### A table of density, minimum direct gap and volume per atom for crystals of space group I4/mmm

Using PBE in Quantum ESPRESSO 7.5, we obtained the density, minimum direct gap and volume per atom of 12 crystals of space group I4/mmm. The table shows them.

```json
[
  {"crystal": "K5Br4Cl", "density (g/cm³)": 2.519, "minimum direct gap (eV)": 4.4, "volume per atom (Å³)": 36.290},
  {"crystal": "Ca3Br4F2", "density (g/cm³)": 2.545, "minimum direct gap (eV)": 4.1, "volume per atom (Å³)": 34.646},
  {"crystal": "Li2CN2", "density (g/cm³)": 1.495, "minimum direct gap (eV)": 3.8, "volume per atom (Å³)": 11.975},
  {"crystal": "Ca3Zr2O7", "density (g/cm³)": 3.981, "minimum direct gap (eV)": 3.4, "volume per atom (Å³)": 14.413},
  {"crystal": "Sr2ZrO4", "density (g/cm³)": 4.974, "minimum direct gap (eV)": 3.4, "volume per atom (Å³)": 15.760},
  {"crystal": "Ba3Zr2O7", "density (g/cm³)": 5.956, "minimum direct gap (eV)": 3.3, "volume per atom (Å³)": 16.413},
  {"crystal": "Mg5Zn2O7", "density (g/cm³)": 4.415, "minimum direct gap (eV)": 3.2, "volume per atom (Å³)": 9.787},
  {"crystal": "BaC2", "density (g/cm³)": 3.827, "minimum direct gap (eV)": 2.3, "volume per atom (Å³)": 23.334},
  {"crystal": "Sr3Ti2O7", "density (g/cm³)": 4.931, "minimum direct gap (eV)": 2.2, "volume per atom (Å³)": 13.207},
  {"crystal": "Zr2Pb3O7", "density (g/cm³)": 8.197, "minimum direct gap (eV)": 2.1, "volume per atom (Å³)": 15.464},
  {"crystal": "Bi2SO2", "density (g/cm³)": 8.761, "minimum direct gap (eV)": 1.6, "volume per atom (Å³)": 18.272},
  {"crystal": "Y2Sc2GaN5", "density (g/cm³)": 5.329, "minimum direct gap (eV)": 0.3, "volume per atom (Å³)": 12.698}
]
```

In most cases, a higher density goes with a smaller minimum direct gap. Sr2ZrO4 and BaC2 go against this trend. The density of Sr2ZrO4 is higher (4.974 g/cm³ against 3.827 g/cm³). Yet its minimum direct gap is larger: 3.4 eV against 2.3 eV. The largest minimum direct gap in the table belongs to K5Br4Cl (4.4 eV). The smallest minimum direct gap belongs to Y2Sc2GaN5 (0.3 eV).